# Crystals of space group I-4m2 that contain oxygen compared by density and volume per atom

For 12 crystals of space group I-4m2 that contain oxygen, the density and volume per atom were calculated with PET-OMAD-S in UPET, and the results are collected below. The mean atomic mass needs no calculation of the crystal, since it follows from the formula alone.

```
crystal     mean atomic mass (u)  density (g/cm³)  volume per atom (Å³)
SiGeO4                     27.45             4.77                   9.5
LuScP2O8                   34.16             5.16                  11.0
LuNbSiGeO8                 41.38             6.10                  11.3
Lu2VPO8                    46.65             6.35                  12.2
VInO4                      38.29             5.01                  12.7
ZrTiO4                     33.85             4.42                  12.7
LuYV2O8                    41.15             5.24                  13.0
Y2VAsO8                    35.97             4.54                  13.2
HfNbO4                     55.90             6.93                  13.4
La3Mo2N3O4                 59.55             7.34                  13.5
La3Ta2N3O4                 73.72             8.72                  14.0
LaLuV2O8                   45.31             5.30                  14.2
```

At 14.2 Å³, the volume per atom of LaLuV2O8 is the largest in the table. At the other end stands SiGeO4, whose volume per atom of 9.5 Å³ is the smallest. The mean atomic mass and the volume per atom largely go together: a higher mean atomic mass usually comes with a larger volume per atom. Not every pair fits, however. Compared with Y2VAsO8, Lu2VPO8 has the higher mean atomic mass, 46.65 u against 35.97 u, and still its volume per atom of 12.2 Å³ is smaller than the 13.2 Å³ of Y2VAsO8. A mean volume per atom of 13.9 Å³ belongs to the 3 crystals that contain lanthanum, and one of 12.1 Å³ to all the others.